**The net spin moment per atom and volume per atom of crystals of space group P6_3/mmc**

For 9 crystals of space group P6_3/mmc, the following table gives the net spin moment per atom and volume per atom as calculated with PBEsol in VASP. The mean atomic mass in the table is not a result of the calculations but follows from the formula.

```
crystal  mean atomic mass (u)  net moment per atom (μB)  volume per atom (Å³)
EuAgBi                    156                       2.3                 26.50
TiCrN2                     32                       0.5                  8.93
EuAgSb                    127                       2.3                 25.13
Co2Pd                      75                       1.3                 12.22
LiSmO2                     47                       1.2                 15.77
LaCrGe3                    82                       0.2                 18.37
EuAgAs                    112                       2.3                 22.26
SmCrGe3                    84                       1.4                 17.77
MnCoSi                     47                       0.8                 10.89
```

The net spin moment per atom and the mean atomic mass largely go together: a larger net spin moment per atom usually comes with a higher mean atomic mass. LiSmO2 and LaCrGe3 go against this tendency: LiSmO2 has the larger net spin moment per atom (1.2 μB against 0.2 μB), yet its mean atomic mass is lower (47 u against 82 u). Averaged over the 3 crystals that contain europium, the net spin moment per atom is 2.3 μB, compared with 0.9 μB for the rest.